**Substitution energy and maximum gap near the Fermi level of nickel-doped crystals that contain oxygen**

We calculate the substitution energy and maximum gap near the Fermi level of 9 nickel-doped crystals that contain oxygen with PBE in VASP and collect the values in the table below.

| crystal | crystal structure | defect | substitution energy (eV) | max. gap near the Fermi level (eV) |
|---|---|---|---|---|
| MgZn2O3 | Cmc2_1 | Ni-doped, cell of 24 atoms | 2.233 | 0.390 |
| MgZnO2 | Pmn2_1 | Ni-doped, cell of 32 atoms | 2.236 | 0.601 |
| TiFeO3 | R3c | Ni-doped, cell of 40 atoms | 0.480 | 0.623 |
| Sr2ZrTiO6 | I4/m | Ni-doped, cell of 40 atoms | 7.962 | 1.135 |
| CoCO3 | R-3c | Ni-doped, cell of 40 atoms | −0.077 | 0.472 |
| SrSnO3 | cubic perovskite | Ni-doped, cell of 40 atoms | 3.803 | 0.748 |
| Ba2TiSnO6 | Fm-3m | Ni-doped, cell of 40 atoms | 4.222 | 1.576 |
| SrMn2O4 | I4_1/a | Ni-doped, cell of 28 atoms | 2.317 | 0.829 |
| LaCrO3 | R-3c | Ni-doped, cell of 30 atoms | 3.113 | 0.925 |

Ni-doped Ba2TiSnO6 has the largest maximum gap near the Fermi level in the table, 1.576 eV, and Ni-doped MgZn2O3 the smallest, 0.390 eV. A higher substitution energy tends to go with a larger maximum gap near the Fermi level. Ni-doped MgZn2O3 and Ni-doped TiFeO3 go against this tendency: Ni-doped MgZn2O3 has the higher substitution energy (2.233 eV against 0.480 eV), yet its maximum gap near the Fermi level is smaller (0.390 eV against 0.623 eV). Averaged over the 3 crystals that contain titanium, the maximum gap near the Fermi level is 1.111 eV. The remaining crystals average 0.661 eV.

All defects here are neutral. Their energies assume that atoms are exchanged with the pure elements.